**Calculated lattice parameter b and lattice parameter c of crystals of space group Ibam that contain sulfur**

The lattice parameter b and lattice parameter c of the 7 crystals of space group Ibam that contain sulfur in the following table are calculated values, obtained with MACE-MPA-0 as implemented in MACE 0.3.16.

```
crystal,b (Å),c (Å)
Sr2SCl2,11.0489,8.2179
Sr2SBr2,11.7135,8.0249
Sr2SI2,12.7528,7.7914
Cs2MnS2,13.9860,6.6167
Rb2MnS2,13.1766,6.5218
K2MnS2,12.6937,6.3815
Na2ZnS2,11.1408,5.9961
```

The lattice parameter c ranges from 5.9961 Å for Na2ZnS2 up to 8.2179 Å for Sr2SCl2. Across these entries, the lattice parameter b does not follow the lattice parameter c in any recognizable way. In the series K2MnS2 6.3815 Å, Rb2MnS2 6.5218 Å, Cs2MnS2 6.6167 Å, each step down the group brings an increase in the lattice parameter c.